### Crystals of space group P3m1 that contain arsenic: lattice parameter a, band gap and density

This data set contains 9 crystals of space group P3m1 that contain arsenic. For each, GPAW with MS2 provides the calculated lattice parameter a, band gap and density.

```
crystal    a (Å)  band gap (eV)  density (g/cm³)
Al2AsP      3.94          2.108              3.1
Al2InAsP2   4.00          0.972              3.7
AlGa2AsP2   3.92          1.584              3.9
Al2SbAs     4.18          0.908              4.0
AlInAsP     4.06          1.261              4.3
AlIn2AsP2   4.10          1.094              4.4
In3AsP2     4.21          0.577              5.0
In2AsP      4.23          0.495              5.2
Ga3SbAs2    4.12          0.000              5.4
```

At 4.23 Å, the lattice parameter a of In2AsP is the largest in the table. AlGa2AsP2 sits at the other end with 3.92 Å. The lattice parameter a and the band gap tend to move in opposite directions: a larger lattice parameter a usually comes with a smaller band gap. The tendency does not hold for In3AsP2 and Ga3SbAs2. Although In3AsP2 has a larger lattice parameter a (4.21 Å, against 4.12 Å for Ga3SbAs2), its band gap of 0.577 eV is larger than the 0.000 eV of Ga3SbAs2. The 6 crystals that contain aluminium have a mean lattice parameter a of 4.03 Å. The others average 4.19 Å.